Listed below are the calculated maximum atomic spin moment and gap between filled and empty levels of 8 point defects in crystals that contain oxygen. All values come from HSE06@PBE calculations carried out in GPAW 26.7.0. The structures entering these calculations were taken from an earlier relaxation with r2SCAN+D3(BJ).

\begin{tabular}{lrrrr}
\hline
crystal & crystal structure & defect & max. spin moment of an atom (μB) & gap between filled and empty levels (eV) \\
\hline
SiO2 & I4/mcm & B-doped, cell of 24 atoms & 0.13 & 1.194 \\
HgO & Pnma & P-doped, cell of 32 atoms & 0.21 & 1.078 \\
ZrO2 & CdI2 type & 16.7\% N & 0.27 & 1.663 \\
Mg3H4O5 & P-3m1 & Sb-doped, cell of 48 atoms & 0.27 & 1.144 \\
Mg2H2O3 & P-3m1 & N-doped, cell of 28 atoms & 0.28 & 2.236 \\
AgNO2 & Imm2 & O vacancy, cell of 31 atoms & 0.38 & 1.295 \\
AsPO4 & Pnma & Ge-doped, cell of 48 atoms & 0.41 & 1.731 \\
As3H5O10 & P-1 & H vacancy (site 1 of 3), cell of 35 atoms & 0.42 & 2.218 \\
\hline
\end{tabular}

The gap between filled and empty levels is largest for N-doped Mg2H2O3, at 2.236 eV, and smallest for P-doped HgO, at 1.078 eV. In most cases, the crystals with a larger gap between filled and empty levels are also those with a larger maximum atomic spin moment. An exception is found in N-doped Mg2H2O3 and Ge-doped AsPO4: although the gap between filled and empty levels of N-doped Mg2H2O3 is larger (2.236 eV against 1.731 eV), its maximum atomic spin moment is smaller than that of Ge-doped AsPO4 (0.28 μB against 0.41 μB). Averaged over the 3 crystals that contain hydrogen, the gap between filled and empty levels is 1.866 eV. For the remaining crystals the mean is 1.392 eV.